For 8 crystals that contain zinc, we calculated the formation energy and band gap with r2SCAN, using GPAW 26.7.0. The results are given below.

| crystal | structure | formation energy (eV/atom) | band gap (eV) |
|---|---|---|---|
| Zn6Te5S | P-4m2 | -0.6153 | 1.66 |
| Zn5CdTe6 | Cm | -0.5589 | 1.61 |
| ZnCd5W2N8 | P1 | -0.1643 | 1.58 |
| Zn2CdHg3Se6 | P3m1 | -0.5148 | 0.16 |
| Lu2Zn17 | R-3m | -0.2316 | 0.00 |
| ZnSn3 | P6_3/mmc | 0.2911 | 0.00 |
| ZnPbSe2 | P4mm | -0.4012 | 0.00 |
| CsZnH3 | cubic perovskite | 0.0079 | 0.00 |

Averaged over the 3 crystals that contain cadmium, the band gap is 1.12 eV, against 0.33 eV for the other crystals. Crystals with a higher formation energy tend to have a smaller band gap. The trend does not hold for ZnCd5W2N8 and ZnPbSe2. Although the formation energy of ZnCd5W2N8 is higher (-0.1643 eV/atom compared with -0.4012 eV/atom), its band gap is larger, at 1.58 eV against 0.00 eV.